**Crystals that contain nitrogen compared by mean nearest-neighbour distance, band gap and density**

Here we compare mean nearest-neighbour distance, band gap and density for 13 crystals that contain nitrogen. The values come from calculations with r2SCAN+D3(BJ), run in VASP.

| crystal | mean nearest-neighbour distance (Å) | band gap (eV) | density (g/cm³) |
|---|---|---|---|
| Ga3AlN4 (Pm) | 1.912 | 2.92 | 5.47 |
| AlB3P2N2 (P2_1/m) | 1.712 | 1.26 | 2.35 |
| Ba2N (R-3m) | 2.741 | 0.00 | 4.61 |
| Al3B3PN5 (Cm) | 1.601 | 1.47 | 2.44 |
| Ga2PN (P3m1) | 2.106 | 0.00 | 5.26 |
| B6SbN5 (P-6m2) | 1.640 | 0.00 | 3.06 |
| GaAuIN (R3m) | 2.493 | 0.00 | 8.01 |
| Al4B4SbN7 (Pmm2) | 1.622 | 0.00 | 2.96 |
| InB7N8 (Imm2) | 1.498 | 0.00 | 3.06 |
| AlB3N4 (Pmm2) | 1.495 | 2.97 | 2.32 |
| ScB5N6 (P-62m) | 1.504 | 2.80 | 2.68 |
| GaB3P2N2 (Cm) | 1.630 | 0.00 | 3.27 |
| AlP2N3 (P-3m1) | 1.796 | 0.00 | 3.02 |

Crystals with a larger mean nearest-neighbour distance mostly have a higher density as well. The trend is not strict. One exception is AlB3P2N2 compared with InB7N8. The mean nearest-neighbour distance of AlB3P2N2 is larger (1.712 Å against 1.498 Å). Its density, 2.35 g/cm³, is still lower than the 3.06 g/cm³ of InB7N8. At the top of the range is Ba2N, with the largest mean nearest-neighbour distance: 2.741 Å. At the bottom is AlB3N4, with 1.495 Å. Not all of these crystals may be possible to make. The calculations do not settle this, and some exist only on paper.